### Crystals that contain strontium: elastic constant C44, elastic constant C12 and Young's modulus

The values of elastic constant C44, elastic constant C12 and Young's modulus shown here for 11 crystals that contain strontium were obtained from calculations with rigid-ion Morse, run in LAMMPS.

```
crystal              structure  C44 (GPa)  C12 (GPa)  Young's modulus (GPa)
SrO                  NiAs type       38.2      53.84                   97.4
Sr4Al6O13                I-43m       19.8      65.23                   54.1
BaSrZrSnO6              P4/mmm       82.5      85.21                  244.9
Sr2CaTi2O7                I4mm       65.2      95.31                  180.4
Sr3ZrTi2O9              P4/mmm       99.7      96.36                  254.5
Sr2ZrSnO6                 P4/m       85.8      98.24                  236.8
BaSr2TiSn2O9             P-3m1       83.8      98.94                  228.2
SrCaTiSnO6                P4mm       98.1     101.20                  241.1
BaSrTiSnO6               F-43m      109.4     114.30                  228.6
SrCaTi2O6                Fm-3m      124.0     124.06                  252.7
SrGeO3        cubic perovskite      157.9     158.09                  280.1
```

Crystals with a higher elastic constant C12 tend to have a higher elastic constant C44 as well, though not in every case. The comparison of BaSr2TiSn2O9 with Sr3ZrTi2O9 runs against the tendency: the elastic constant C12 of BaSr2TiSn2O9 is higher (98.94 GPa against 96.36 GPa), whereas its elastic constant C44 is lower (83.8 GPa against 99.7 GPa). The highest elastic constant C12 in the table belongs to SrGeO3 (158.09 GPa), the lowest to SrO (53.84 GPa).

These results do not tell us whether all of the crystals can be made. Some of them exist only on paper.